Table of ionisation energy, band gap and surface energy for films that contain antimony

Calculated here with PBE in the unnamed code: ionisation energy, band gap and surface energy of 9 films that contain antimony, one row per crystal.

| crystal | crystal structure | film | ionisation energy (eV) | band gap (eV) | surface energy (J/m²) |
|---|---|---|---|---|---|
| In2BSb2P(11-20) | P3m1 | 8.4 Å | 4.54 | 0.31 | 0.26 |
| InSb(110) | zinc blende | 7.0 Å | 4.60 | 0.33 | 0.37 |
| GaIn4Sb5(11-20) | R3m | 4.6 Å | 4.82 | 1.03 | 0.29 |
| AlInSbAs(11-20) | P3m1 | 13.0 Å | 4.89 | 0.70 | 0.43 |
| Ga2SbAs(11-20) | P3m1 | 6.3 Å | 5.00 | 0.53 | 0.41 |
| Bi2Sb2Te5Se(010) | Cm | 4.3 Å | 5.00 | 1.52 | 0.17 |
| In6Sb3AsP2(10-10) | P31m | 6.7 Å | 5.01 | 0.77 | 0.35 |
| GaInSbAs(11-20) | R3m | 4.4 Å | 5.04 | 1.29 | 0.26 |
| Li2TaSbO6(11-20) | R-3 | 7.8 Å | 7.16 | 2.13 | 1.29 |

Sorting by ionisation energy roughly sorts by band gap as well, with a higher ionisation energy usually meaning a larger band gap. An exception is Ga2SbAs(11-20) against GaIn4Sb5(11-20). Its ionisation energy is higher (5.00 eV against 4.82 eV), yet its band gap is smaller (0.53 eV against 1.03 eV).